Results for films that contain oxygen: band gap, ionisation energy and electron affinity

We calculated the band gap, ionisation energy and electron affinity of 12 films that contain oxygen with MS2 in GPAW and give the results in the table. These values rest on structures relaxed earlier with PBEsol.

| crystal | crystal structure | film | band gap (eV) | ionisation energy (eV) | electron affinity (eV) |
|---|---|---|---|---|---|
| Ti3S2O4(001) | – | 7 Å, S at the surface | 1.4 | 7.1 | 5.73 |
| Ti3Se2O4(001) | – | 7 Å, Se at the surface | 0.9 | 6.4 | 5.48 |
| Al2Ga2GeO8(001) | C2/m | 7.6 Å | 1.6 | 6.9 | 5.27 |
| In2O3(0001) | R-3c | 9.7 Å | 1.7 | 6.6 | 4.92 |
| ZnO(100) | P4_2/mnm | 11.0 Å | 1.0 | 5.7 | 4.70 |
| TiGeO4(001) | I4_1/a | 10.2 Å | 3.0 | 7.4 | 4.47 |
| TiO2(001) | – | 7 Å, O at the surface | 1.9 | 6.3 | 4.35 |
| AlGaO3(10-11) | R-3 | 8.1 Å | 3.1 | 7.4 | 4.30 |
| ZrTiO4(100) | C2/m | 12.1 Å | 3.5 | 7.5 | 4.01 |
| SiO2(100) | rutile | 10.5 Å | 5.3 | 8.8 | 3.59 |
| Sc2O3(100) | C2/m | 11.3 Å | 4.2 | 6.6 | 2.38 |
| LaCuTeO(100) | P4/nmm | 8.3 Å | 1.2 | 3.1 | 1.91 |

In most cases a crystal whose band gap is larger than another's also has an ionisation energy that is higher. This does not hold for TiO2(001) against Ti3S2O4(001). With 1.9 eV its band gap is larger than the 1.4 eV of Ti3S2O4(001), but its ionisation energy is lower: 6.3 eV compared with 7.1 eV. Of the crystals in the table, SiO2(100) has the highest ionisation energy, 8.8 eV, and LaCuTeO(100) the lowest, 3.1 eV.